Calculated electron affinity, ionisation energy and band gap are given for 6 films with (110) faces. The calculations used HISS+SOC and were run in the unnamed plane-wave code. Structures were taken from a prior relaxation with HSE06.

| crystal | crystal structure | film | electron affinity (eV) | ionisation energy (eV) | band gap (eV) |
|---|---|---|---|---|---|
| Bi2SeO6(110) | Ccce | 10.7 Å | 3.8 | 8.0 | 4.20 |
| Mg2SbN3(110) | Cmc2_1 | 15.4 Å | 3.5 | 6.6 | 3.08 |
| CdSiP2(110) | I-42d | 18.0 Å | 4.1 | 6.2 | 2.08 |
| GaAlAs2(110) | I-42d | 18.0 Å | 4.0 | 5.8 | 1.78 |
| Ba4P2O(110) | Cmce | 16.2 Å | 1.3 | 2.9 | 1.62 |
| GaAlSb2(110) | I-42d | 8.7 Å | 3.9 | 5.2 | 1.33 |

Bi2SeO6(110) has the largest band gap in this set (4.20 eV). The smallest value is that of GaAlSb2(110) (1.33 eV). In general, the band gap is larger where the ionisation energy is higher. The relation is a tendency, not a rule. A counterexample is GaAlSb2(110) against Ba4P2O(110): its ionisation energy is higher (5.2 eV against 2.9 eV), but its band gap of 1.33 eV is smaller than the 1.62 eV of Ba4P2O(110).